Here are Poisson's ratio and minimum optical phonon frequency of 8 crystals that contain chromium. Every number comes from a PET-OMat-S calculation in UPET.

```
crystal            Poisson's ratio  min. optical phonon at Γ (cm⁻¹)
NbCrN2 (P3m1)               0.4080                            127.1
CrGaP (P-62m)               0.3608                            113.8
TaNbCr2N2 (P4mm)            0.2828                            114.7
Ti6CrGeC4 (P-6m2)           0.2702                             66.8
Hf2CrN3 (P-3m1)             0.2570                             98.2
Hf2Cr3N5 (I4/mmm)           0.2567                           -186.4
CrMo2N3 (Cmc2_1)            0.2466                            110.7
La2CrFeO6 (Fm-3m)          -0.0513                           -240.2
```

As a rule, Poisson's ratio and minimum optical phonon frequency go up together here: a higher Poisson's ratio mostly comes with a higher minimum optical phonon frequency. The tendency breaks for Ti6CrGeC4 and CrMo2N3. Although the Poisson's ratio of Ti6CrGeC4 (0.2702) is higher than that of CrMo2N3 (0.2466), the minimum optical phonon frequency of Ti6CrGeC4 (66.8 cm⁻¹) is lower than that of CrMo2N3 (110.7 cm⁻¹). The minimum optical phonon frequency of NbCrN2 is the highest in the set (127.1 cm⁻¹), and that of La2CrFeO6 is the lowest (-240.2 cm⁻¹). Read the minus signs in the phonon frequencies as imaginary frequencies. Where they appear, the structure is not stable in the form used for the calculation.